**Elastic constant C12, elastic constant C33 and lattice parameter a for a set of crystals of space group P-62m that contain germanium**

Calculations with PET-OMat-S in UPET give the elastic constant C12, elastic constant C33 and lattice parameter a for each of the 13 crystals of space group P-62m that contain germanium in the table.

```
crystal      C12 (GPa)  C33 (GPa)  a (Å)
Zr3Ta3NiGe2        100        225   7.35
Ta6NiGe2           136        254   7.09
TiWGe              159        220   7.04
TiMoGe             152        212   7.03
Ti3Mo3SiGe2        143        233   7.01
Zr3Ag4Ge2           65        145   6.95
Ti3V3Si2Ge         115        183   6.75
Ti3Pd3Si2Ge        112        196   6.45
VFeGe               99        212   6.43
Ti3Ir3Si2Ge        152        254   6.36
Nb3Co3SiGe2        121        261   6.28
Ti3Ni3SiGe2        102        217   6.20
Ti3Co3SiGe2        107        254   6.19
```

No crystal in the table has a lattice parameter a above that of Zr3Ta3NiGe2, which is 7.35 Å, and none has one below that of Ti3Co3SiGe2, which is 6.19 Å. No clear connection between the elastic constant C12 and the lattice parameter a can be read from this table. A mean lattice parameter a of 6.46 Å is found for the 7 crystals that contain silicon, against 6.98 Å for the remaining ones.